The table holds calculated electron affinity, band gap and ionisation energy of 8 films that contain nitrogen. Method: HSE06@PBE. Program: GPAW. Before these calculations, the structures had been relaxed with PBEsol.

```
crystal         crystal structure    film  electron affinity (eV)  band gap (eV)  ionisation energy (eV)
Ga2InN3(110)               Cmc2_1   9.9 Å                    4.12            2.1                   6.241
GaAlN2(110)                P4/mmm  12.4 Å                    3.07            2.0                   5.110
AlN(110)              zinc blende   9.3 Å                    2.76            3.9                   6.638
AlB3N4(11-20)                P3m1   6.7 Å                    2.72            3.5                   6.225
AlBN2(11-20)                 P3m1  12.8 Å                    2.27            3.1                   5.323
Ca2IN(11-20)                 R-3m   7.5 Å                    1.85            2.3                   4.112
Li4NCl(11-20)                R-3m   3.6 Å                    1.75            1.9                   3.647
Li2ZrN2(10-11)              P-3m1   5.0 Å                    1.12            2.3                   3.395
```

Crystals with a larger electron affinity mostly have a higher ionisation energy as well. Compare GaAlN2(110) and AlB3N4(11-20). For GaAlN2(110), the electron affinity is 3.07 eV, for AlB3N4(11-20) it is 2.72 eV. So the electron affinity of GaAlN2(110) is larger. But the ionisation energy of GaAlN2(110), 5.110 eV, is lower than that of AlB3N4(11-20), 6.225 eV. The ionisation energy is highest for AlN(110) (6.638 eV) and lowest for Li2ZrN2(10-11) (3.395 eV).